Listed here are 11 crystals that contain titanium and their density and phonon-limited resistivity at 300 K, each value calculated by the unnamed code with r2SCAN.

```
crystal     structure  density (g/cm³)  resistivity from phonons at 300 K (μΩ cm)
TiVSi          P4/nmm            4.927                                         30
TiW2           I4/mmm           14.444                                         15
TiWSi2Ge2        F222            8.206                                         42
TiAlMo2C2    P6_3/mmc            6.664                                         55
TiTaV2Ge2        P4mm            8.755                                         24
TiGe             Cmcm            6.263                                         40
ZrTi2N3         P-3m1            6.127                                         20
TiAl           P4/mmm            3.870                                         17
TiTaC2          P-4m2            7.751                                         15
Ti3TaAl2N2       P3m1            6.373                                         26
TiMoN            Imma            7.289                                         49
```

Density spans from 3.870 g/cm³ for TiAl to 14.444 g/cm³ for TiW2. No clear relation between phonon-limited resistivity at 300 K and density shows in this table.